### Data for crystals of three elements: minimum direct gaps

Calculations with r2SCAN+rVV10 in VASP 6.6.1 were performed for 9 crystals of three elements, and the resulting minimum direct gaps are collected in the table below. Prior to these calculations, all structures were relaxed with rev-vdW-DF2. The values of the mean atomic mass follow directly from the chemical formula and are not calculated results.

| crystal | structure | minimum direct gap (eV) | mean atomic mass (u) |
|---|---|---|---|
| HfSeS | P3m1 | 1.904 | 96.51 |
| ZnPbS2 | R-3m | 0.280 | 84.17 |
| Sn2SO | P-4m2 | 0.690 | 71.37 |
| GeSeS | P3m1 | 0.934 | 61.22 |
| MgSn3O4 | P4mm | 2.003 | 55.55 |
| GaInO2 | Pna2_1 | 1.569 | 54.14 |
| ZnSnO2 | P4mm | 2.138 | 54.02 |
| InB7N8 | Cmm2 | 3.067 | 18.91 |
| AlBN2 | P-62m | 3.182 | 16.45 |

A higher mean atomic mass tends to go with a smaller minimum direct gap in this table. HfSeS and Sn2SO run against this tendency. Although HfSeS has the higher mean atomic mass (96.51 u, compared with 71.37 u for Sn2SO), its minimum direct gap of 1.904 eV is larger than the 0.690 eV of Sn2SO. Taken together, the 4 crystals that contain sulfur give a mean minimum direct gap of 0.952 eV, the remaining ones a mean of 2.392 eV.